Using VASP and optB88-vdW, the minimum optical phonon frequency, maximum zone-centre phonon frequency without LO shift, volume per atom and density of states near the Fermi level were calculated for 11 elemental crystals, as listed in the table below.

| crystal | structure | min. optical phonon at Γ (cm⁻¹) | max. phonon at Γ, no LO shift (cm⁻¹) | volume per atom (Å³) | DOS within 0.2 eV of the Fermi level (states/eV per atom) |
|---|---|---|---|---|---|
| Ga | Cmce | 45 | 214 | 20.297 | 0.227 |
| Ag | hcp | 61 | 158 | 17.603 | 0.279 |
| Al | hcp | 111 | 266 | 16.883 | 0.436 |
| In | hcp | 32 | 109 | 27.707 | 0.473 |
| Li | hcp | 102 | 312 | 19.951 | 0.490 |
| Sn | hcp | 30 | 94 | 27.989 | 0.553 |
| Os | hcp | 158 | 210 | 14.409 | 0.628 |
| Co | hcp | 151 | 251 | 10.712 | 0.900 |
| Ir | hcp | 117 | 193 | 14.730 | 1.259 |
| Ta | hcp | −65 | 184 | 18.628 | 1.290 |
| Sc | hcp | 131 | 231 | 23.888 | 1.944 |

Crystals with a higher minimum optical phonon frequency mostly have a smaller volume per atom. Sc does not fit this tendency. Its minimum optical phonon frequency is higher than that of Ag (131 cm⁻¹ against 61 cm⁻¹), yet its volume per atom is larger (23.888 Å³ against 17.603 Å³). Imaginary phonon frequencies are shown in the table as negative numbers. Such a frequency means this form of the structure is not stable.